# Mean nearest-neighbour distance and density of states near the Fermi level for a set of crystals of space group P2/m

The mean nearest-neighbour distance and density of states near the Fermi level in the following table are calculated values. They were obtained with PBEsol in GPAW 26.7.0 for 11 crystals of space group P2/m.

```
crystal     mean nearest-neighbour distance (Å)  DOS within 0.2 eV of the Fermi level (states/eV per atom)
CrFeB8                                    1.773                                                       0.20
CuAu3Sn4                                  2.730                                                       0.33
AuBiTe4                                   2.829                                                       0.39
PdPtTe2Se2                                2.585                                                       0.41
TiTa2NbN4                                 2.155                                                       0.43
TaMo3N4                                   2.168                                                       0.47
ScInTe2Se                                 2.828                                                       0.48
AgAuPt2                                   2.793                                                       0.49
ReW3                                      2.707                                                       0.72
MnCr3S4                                   2.371                                                       0.83
ScNb3                                     2.811                                                       1.33
```

The highest density of states near the Fermi level in the table belongs to ScNb3 and the lowest density of states near the Fermi level to CrFeB8. No clear connection between the mean nearest-neighbour distance and the density of states near the Fermi level can be seen in this table.